**Table of maximum gap near the Fermi level, defect formation energy and outward shift of the neighbours, point defects in crystals that contain aluminium**

For 15 point defects in crystals that contain aluminium I calculated maximum gap near the Fermi level, defect formation energy and outward shift of the neighbours with r2SCAN+D3(BJ). The runs were done in the unnamed plane-wave code, and the results are in the table.

```
crystal      crystal structure                                                     defect  max. gap near the Fermi level (eV)  defect formation energy (eV)  mean outward shift of neighbours (Å)
AlGaO3                    C2/m                        Al-on-Ga antisite, cell of 30 atoms                                 4.4                         -3.02                                -0.054
Al2GaN3                 Cmc2_1                        Al-on-Ga antisite, cell of 48 atoms                                 4.1                         -1.96                                -0.049
Y3Sc2Al3O12              Ia-3d                         Y-on-Sc antisite, cell of 80 atoms                                 4.9                          0.67                                 0.111
Al2GaInN4                  I-4                        In-on-Ga antisite, cell of 40 atoms                                 2.5                          1.22                                 0.159
AlIn5N6                   P3m1                  N vacancy (site 6 of 6), cell of 35 atoms                                 0.6                          2.69                                 0.165
AlGa2Te3                  C2/m                Te vacancy (next to 3 Ga), cell of 35 atoms                                 1.1                          2.77                                -0.209
AlB2PN2                     Cm                                P vacancy, cell of 35 atoms                                 0.9                          3.32                                -0.094
Al3Ga5Se4S4               P3m1           Ga-on-S antisite (site 2 of 4), cell of 48 atoms                                 0.2                          3.56                                 0.211
AlGa7Se5S3                P3m1                 Se vacancy (site 1 of 5), cell of 47 atoms                                 0.9                          3.56                                -0.325
Al4Se3S                   P3m1                                S vacancy, cell of 31 atoms                                 0.8                          4.43                                -0.115
Al4TeSeS2                 P3m1                  S vacancy (site 2 of 2), cell of 71 atoms                                 0.5                          4.50                                -0.163
AlIn2Cu3O6                C2/m  O vacancy (next to 2 Al, 1 Cu and 1 In), cell of 35 atoms                                 1.5                          4.50                                -0.064
AlBN2                   Pmc2_1         N vacancy (next to 2 Al and 2 B), cell of 63 atoms                                 1.8                          5.00                                 0.007
NaLiAl2Se4              C222_1                 Al vacancy (site 1 of 2), cell of 31 atoms                                 1.5                          5.12                                -0.205
Sc2AlGaO6                   R3                 Sc vacancy (site 2 of 2), cell of 39 atoms                                 4.2                         13.64                                 0.139
```

- Outward shift of the neighbours ranges from -0.325 Å for the Se vacancy in AlGa7Se5S3 to 0.211 Å for the Ga-on-S antisite in Al3Ga5Se4S4.
- Sorted by defect formation energy, the outward shift of the neighbours values are scattered without a clear pattern.
- Splitting the table, the 3 crystals that contain indium average 0.087 Å in outward shift of the neighbours, against -0.062 Å for all others.

For the defects: neutral charge state, with the pure elements as the reservoir for exchanged atoms.